Worked example: the density and volume per atom of elemental crystals

The table below lists the density and volume per atom of 19 elemental crystals. All values were calculated with PBE in VASP 6.6.1.

| crystal | structure | density (g/cm³) | volume per atom (Å³) |
|---|---|---|---|
| N | P1 | 0.80 | 29 |
| Na | P4/mmm | 0.95 | 40 |
| B | P4_3 | 2.27 | 8 |
| Al | Cmmm | 2.39 | 19 |
| O | diamond | 2.50 | 11 |
| Cl | Pm-3n | 2.81 | 21 |
| Ge | P4_322 | 4.33 | 28 |
| Ge | P3_112 | 5.33 | 23 |
| V | Ia-3 | 5.43 | 16 |
| I | Pm-3n | 5.91 | 36 |
| Ga | I-43d | 6.11 | 19 |
| Te | Fmmm | 6.57 | 32 |
| In | P-3m1 | 6.92 | 28 |
| Sn | I4/mmm | 7.05 | 28 |
| Ag | Cmmm | 9.29 | 19 |
| Bi | P3_121 | 9.88 | 35 |
| Pt | diamond | 13.50 | 24 |
| Re | Cmce | 19.31 | 16 |
| Os | C2/m | 22.04 | 14 |

- If we compare volume per atom and density, no consistent pattern emerges in this set.
- Density can be written as the mean atomic mass divided by the volume per atom. Using u for the mass and Å³ for the volume, the density in g/cm³ is this ratio times 1.6605.
- Among these crystals, the volume per atom is largest for Na and smallest for B, with values of 40 Å³ and 8 Å³ respectively.